**Maximum shift of a host atom and outward shift of the neighbours for a set of magnesium vacancies in crystals that contain oxygen**

For this part of the work we calculated the maximum shift of a host atom and outward shift of the neighbours of 12 magnesium vacancies in crystals that contain oxygen, using r2SCAN as implemented in the unnamed plane-wave code, and the results are collected in the table below.

```
crystal      crystal structure                                      defect  max. shift of a host atom (Å)  mean outward shift of neighbours (Å)
Mg2BiSb3O12               Cmm2  Mg vacancy (site 1 of 2), cell of 35 atoms                          0.096                                  0.05
Sr2MgReO6                Fm-3m                Mg vacancy, cell of 39 atoms                          0.088                                  0.08
MgSiO3                     R3c                Mg vacancy, cell of 39 atoms                          0.166                                  0.09
Mg2TiGeO6                   R3  Mg vacancy (site 2 of 2), cell of 39 atoms                          0.116                                  0.11
Mg2HfGeO6                   R3  Mg vacancy (site 2 of 2), cell of 39 atoms                          0.288                                  0.11
Mg2ZnO3                  P-3m1  Mg vacancy (site 1 of 3), cell of 47 atoms                          0.113                                  0.11
MgZnO2                    P3m1  Mg vacancy (site 1 of 3), cell of 47 atoms                          0.165                                  0.14
Mg2VO3                    Immm                Mg vacancy, cell of 47 atoms                          0.169                                  0.14
MgGaInO4                   R3m                Mg vacancy, cell of 27 atoms                          0.182                                  0.15
MgIn2O4                 spinel                Mg vacancy, cell of 27 atoms                          0.186                                  0.18
Mg2BiO4                 spinel                Mg vacancy, cell of 27 atoms                          0.318                                  0.22
Mg2ZnCdO4                   Cm  Mg vacancy (site 2 of 2), cell of 31 atoms                          0.713                                  0.41
```

- In most cases, the crystals whose maximum shift of a host atom is larger are also those whose outward shift of the neighbours is larger.
- The comparison between the Mg vacancy in Mg2HfGeO6 and the Mg vacancy in MgZnO2 runs the other way. Although the maximum shift of a host atom of the Mg vacancy in Mg2HfGeO6 is larger, at 0.288 Å against 0.165 Å, its outward shift of the neighbours is smaller, at 0.11 Å against 0.14 Å.
- The largest maximum shift of a host atom in the table belongs to the Mg vacancy in Mg2ZnCdO4 (0.713 Å), and the smallest to the Mg vacancy in Sr2MgReO6 (0.088 Å).